### Calculated ionisation energy and effective electron mass of sheets that contain selenium

We calculate the ionisation energy and effective electron mass of 11 sheets that contain selenium with PBE+D3(BJ), using the unnamed plane-wave code, and collect the values in the table below.

| crystal | form | ionisation energy (eV) | electron mass (mₑ) |
|---|---|---|---|
| WMoSe4 | 2 layers | 4.99 | 0.7 |
| GaInSe2 | 3 layers | 5.35 | 0.1 |
| WMoSe2S2 | single layer | 5.43 | 0.5 |
| GaSe | single layer | 5.83 | 0.2 |
| Zr3HfSe8 | single layer | 5.52 | 0.3 |
| MoSe2 | 3 layers | 4.96 | 0.6 |
| In2Se3 | 2 layers | 5.41 | 0.2 |
| BiSbTe2Se | 2 layers | 4.92 | 0.1 |
| InSe | 3 layers | 5.51 | 0.1 |
| GaInTeSe | single layer | 5.45 | 0.2 |
| SnSeS | 2 layers | 6.09 | 0.3 |

SnSeS has the highest ionisation energy in the table, 6.09 eV, and BiSbTe2Se has the lowest, 4.92 eV. Across the table, the ionisation energy gives no clear indication of the effective electron mass.